### Elastic constant C12 and Debye temperature across crystals with the zinc-blende structure

Here are 15 crystals with the zinc-blende structure, each with its elastic constant C12 and Debye temperature. The numbers come from calculations with SevenNet-l3i5, run in SevenNet 0.13.0.

| crystal | C12 (GPa) | elastic Debye temperature (K) |
|---|---|---|
| GePb | 30 | 73 |
| MnSe | 54 | 129 |
| CdTe | 31 | 147 |
| CdSe | 39 | 174 |
| AlSb | 38 | 214 |
| InAs | 38 | 216 |
| CdO | 94 | 234 |
| InP | 44 | 318 |
| GaP | 55 | 373 |
| BeSe | 60 | 407 |
| SnC | 103 | 413 |
| AlP | 69 | 512 |
| GaN | 142 | 567 |
| AlN | 165 | 893 |
| SiC | 147 | 946 |

At the top of the elastic constant C12 scale sits AlN, with 165 GPa. At the bottom sits GePb, with 30 GPa. As a rule, the Debye temperature is higher where the elastic constant C12 is higher. The tendency does not hold for MnSe and InAs. Of the two, MnSe has the higher elastic constant C12, at 54 GPa compared with 38 GPa. But its Debye temperature of 129 K is lower than the 216 K of InAs. Moving one element down its group yields the series AlP 69 GPa, GaP 55 GPa, InP 44 GPa. The elastic constant C12 goes down every time.